**Crystals of space group Fmm2 that contain gallium: calculated density and lattice parameter c**

We calculated the density and lattice parameter c for 8 crystals of space group Fmm2 that contain gallium and collected the results in the table below. The method was PET-OMAD-S, and the program was UPET 0.3.1.

| crystal | density (g/cm³) | c (Å) |
|---|---|---|
| GaInAg2Te4 | 6.0 | 12.775 |
| Ga2In2AsP3 | 4.8 | 11.497 |
| Ga2In2As3P | 5.3 | 11.713 |
| Al3GaSb2As2 | 4.4 | 11.841 |
| Al2Ga2SbAs3 | 4.6 | 11.555 |
| Al3GaAs2P2 | 3.5 | 11.134 |
| Ga2In2TeSe3 | 5.9 | 11.323 |
| ZrHf3Ga2 | 11.0 | 9.312 |

In this set of crystals, the density told us little about the lattice parameter c. We saw no clear pattern between them. Looking down the density column, we found the largest value for ZrHf3Ga2 (11.0 g/cm³) and the smallest for Al3GaAs2P2 (3.5 g/cm³).

We should add that not every crystal in this list is known to be makeable. Calculations like ours do not show this, and some of the crystals exist only on paper.